Table: band gaps of crystals of three elements

Using GPAW at the r2SCAN level, we calculated the band gaps of 10 crystals of three elements. The values are listed below. The geometries come from an earlier relaxation with PBE. Unlike the other columns, the mean atomic mass was not calculated. It is fixed by the formula of each crystal.

\begin{tabular}{lrrr}
\hline
crystal & structure & mean atomic mass (u) & band gap (eV) \\
\hline
NaNbO3 & R3c & 32.8 & 3.2 \\
Ta3NbO10 & Pmm2 & 56.8 & 2.2 \\
CoNiRu & I4mm & 72.9 & 0.0 \\
LaFe2Si2 & I4/mmm & 61.4 & 0.0 \\
K2NiAs2 & Cmcm & 57.3 & 0.3 \\
AlGa2P3 & C222 & 43.2 & 2.0 \\
YAl2N3 & P-3m1 & 30.8 & 1.1 \\
ZrVZn & Imma & 69.2 & 0.0 \\
HfTiN2 & P4/mmm & 63.6 & 0.0 \\
Nb2WGe6 & C222 & 89.5 & 0.0 \\
\hline
\end{tabular}

With a mean atomic mass of 56.8 u, Ta3NbO10 is very close to K2NiAs2 (57.3 u), but the band gap differs markedly between the two (2.2 eV against 0.3 eV). Crystals with a higher mean atomic mass tend to have a smaller band gap, although the trend is not perfect. The trend does not hold everywhere. Compare Ta3NbO10 and YAl2N3, with a mean atomic mass of 56.8 u and 30.8 u respectively. Although Ta3NbO10 has the higher mean atomic mass, its band gap of 2.2 eV is larger than the 1.1 eV found for YAl2N3. Of the crystals in the table, 3 contain niobium. Their mean band gap is 1.8 eV, whereas that of the rest is 0.5 eV.